Using rSCAN in VASP, we obtained the effective electron mass and minimum direct gap of 13 crystals that contain indium. The table shows them. Before these calculations, all structures had been relaxed with r2SCAN. Unlike the other columns, the mean atomic mass needs no calculation. The formula gives it.

```
crystal	electron mass (mₑ)	minimum direct gap (eV)	mean atomic mass (u)
La2ScInO6 (R3)	0.931	4.95	53.36
LuTa2InO8 (P2)	1.916	4.32	64.97
InPO4 (Pnma)	0.410	3.81	34.96
ScGa2InO6 (R3)	0.307	3.63	39.52
YScAlInN4 (Cm)	0.456	2.17	41.46
Sc3In2N5 (Immm)	0.342	1.47	43.45
Al2Ga2InN5 (R3m)	0.214	1.37	37.83
Y3In2N5 (Immm)	0.175	1.27	56.64
Ga2InAs2P (Imm2)	0.056	0.90	72.51
AlGaIn6N8 (P3m1)	0.083	0.69	56.11
In3AsP2 (I-4m2)	0.047	0.65	80.22
AlGaInAs3 (P3m1)	0.057	0.59	72.72
In8As5P3 (Pm)	0.027	0.34	86.63
```

Crystals with a larger minimum direct gap tend to have a larger effective electron mass. An exception is La2ScInO6. Its minimum direct gap of 4.95 eV is larger than the 4.32 eV of LuTa2InO8. Its effective electron mass of 0.931 mₑ is smaller than the 1.916 mₑ of LuTa2InO8. LuTa2InO8 has the largest effective electron mass, 1.916 mₑ. In8As5P3 has the smallest effective electron mass, 0.027 mₑ.